Data on crystals of three elements: minimum direct gaps

For 11 crystals of three elements, the minimum direct gaps were calculated with HSE03 using VASP 6.6.1, and the results are given below. All calculations use crystal structures relaxed previously with LDA. The column of mean atomic mass is derived from the formula alone and involves no calculation.

```
crystal                    mean atomic mass (u)  minimum direct gap (eV)
MgGeO3 (R-3)                               29.0                    5.946
LaAlO3 (R-3)                               42.8                    5.629
MgTiO3 (R-3)                               24.0                    5.059
MgSnO3 (R-3)                               38.2                    4.543
Mg4CdO5 (Immm)                             29.0                    4.450
MgZnO2 (Cm)                                30.4                    3.515
LaNbO4 (P-4m2)                             49.3                    3.103
BaTiO3 (cubic perovskite)                  46.6                    3.089
InAlN2 (P3m1)                              42.5                    1.966
Y3In5N8 (Cmm2)                             59.6                    1.927
GaInN2 (P3m1)                              53.1                    1.339
```

A larger minimum direct gap is, as a rule, accompanied by a lower mean atomic mass. LaAlO3 departs from this pattern relative to Mg4CdO5. Its minimum direct gap is larger, 5.629 eV against 4.450 eV, while its mean atomic mass is higher, 42.8 u against 29.0 u.

The same holds for LaNbO4 and InAlN2: although the minimum direct gap of LaNbO4 is larger, at 3.103 eV against 1.966 eV for InAlN2, the mean atomic mass of LaNbO4 is higher, at 49.3 u against 42.5 u. Of the crystals, 3 contain indium. Their mean minimum direct gap is 1.744 eV, compared with 4.417 eV for the remainder.